**Band gaps computed for crystals that contain aluminium**

For 9 crystals that contain aluminium, band gaps were computed at the HSE06+D3(BJ) level with VASP 6.6.1, as listed below. Structures were relaxed beforehand with PBE+D3(BJ). Mean atomic mass comes from the formula, not from the calculations.

```
crystal,structure,band gap (eV),mean atomic mass (u)
AlGa2In9Te3Se9,P31m,0.9,95.56
AlGa3In4Se4S4,Pm,1.6,71.22
Al3B5Sb8,Pm,0.0,69.32
AlGaIn2Se2S2,Pm,1.8,68.55
AlInSeS,Pm,1.9,63.21
Li2AlGaI8,I-42m,0.3,93.82
Al4TeSeS2,P3m1,1.0,47.33
Al2SeS,R3m,2.0,41.25
AlIn3TeSe3,P3m1,0.9,91.99
```

Crystals with a larger band gap mostly have a lower mean atomic mass. AlGa2In9Te3Se9 and Al3B5Sb8 go against this: AlGa2In9Te3Se9 has the larger band gap (0.9 eV against 0.0 eV), yet its mean atomic mass is higher, 95.56 u against 69.32 u. Averaged over the 5 crystals that contain sulfur, the band gap is 1.7 eV. The remaining entries average 0.5 eV.